We ran PBEsol calculations in the unnamed plane-wave code on 7 crystals of space group Fm-3m, and the table shows the resulting minimum optical phonon frequency, band gap, formation energy and Fermi velocity.

```
crystal	min. optical phonon at Γ (cm⁻¹)	band gap (eV)	formation energy (eV/atom)	mean Fermi velocity (×10⁵ m/s)
Zr3Sn	127	0.0	-0.276	2.3
TaNb3	144	0.0	-0.002	5.3
TiCu3	158	0.0	-0.081	3.4
Nb3Mo	192	0.0	-0.062	5.9
NbMo3	217	0.0	-0.090	6.8
HfZn3	131	0.0	-0.086	5.8
AlCu3	162	0.0	-0.180	11.8
```

NbMo3 shows the highest minimum optical phonon frequency in this set, 217 cm⁻¹, and Zr3Sn the lowest, 127 cm⁻¹. On the whole, the Fermi velocity follows the minimum optical phonon frequency: where the minimum optical phonon frequency is higher, the Fermi velocity tends to be higher too. One exception to this is TiCu3, which has a higher minimum optical phonon frequency than HfZn3 (158 cm⁻¹ against 131 cm⁻¹), yet its Fermi velocity of 3.4 ×10⁵ m/s is lower than the 5.8 ×10⁵ m/s of HfZn3. Averaged over the 3 crystals that contain niobium, the minimum optical phonon frequency is 184 cm⁻¹, compared with 144 cm⁻¹ for the rest.